Effective hole masses for a set of crystals that contain sulfur

Unnamed-code calculations with r2SCAN+D3(BJ) gave the effective hole masses of the 6 crystals that contain sulfur in the table. Geometries come from an earlier relaxation with PBE+D3(BJ). The mean atomic mass follows directly from each formula and is not an output of the calculations.

| crystal | hole mass (mₑ) | mean atomic mass (u) |
|---|---|---|
| In6TeSe2S3 (Cm) | 0.229 | 89.22 |
| BiSbS3 (C2/m) | 0.297 | 85.38 |
| ZrHfSn2S8 (Pm) | 0.619 | 63.63 |
| Sn4Se5S3 (Cm) | 0.764 | 80.49 |
| Sn5Se3S7 (P3m1) | 0.588 | 70.33 |
| Hf5Se3S7 (P3m1) | 0.276 | 90.25 |

The effective hole mass is largest for Sn4Se5S3 (0.764 mₑ) and smallest for In6TeSe2S3 (0.229 mₑ). A larger effective hole mass generally goes with a lower mean atomic mass here, though not in every case. An exception: Sn4Se5S3 has a larger effective hole mass than ZrHfSn2S8 (0.764 mₑ against 0.619 mₑ), yet its mean atomic mass is higher (80.49 u against 63.63 u).